Here you find calculated c-axis product of resistivity and mean free path and lattice parameter c for 7 crystals of space group P4/nmm that contain antimony. The method is PBEsol, and the program is the unnamed code. The mean atomic mass is taken from the formula. It is not a result of the calculations.

```
crystal  mean atomic mass (u)  c-axis product of resistivity and mean free path (×10⁻¹⁶ Ω m²)   c (Å)
ZnInSb                    101                                                            27.0  9.1158
ScHfSb                    115                                                            39.9  7.7336
TaSiSb                    110                                                            40.5  8.1156
TiGeSb                     81                                                            49.8  8.1455
NbGeSb                     96                                                            50.4  8.1939
ZrGeSb                     95                                                            63.0  8.5973
LiZnSb                     65                                                           250.3  6.7043
```

LiZnSb has the largest c-axis product of resistivity and mean free path in the table, with 250.3 ×10⁻¹⁶ Ω m². ZnInSb has the smallest c-axis product of resistivity and mean free path, with 27.0 ×10⁻¹⁶ Ω m². Crystals with a larger c-axis product of resistivity and mean free path tend to have a lower mean atomic mass. Not all crystals follow it. ScHfSb has a larger c-axis product of resistivity and mean free path than ZnInSb, 39.9 ×10⁻¹⁶ Ω m² versus 27.0 ×10⁻¹⁶ Ω m². Its mean atomic mass, however, is higher: 115 u versus 101 u.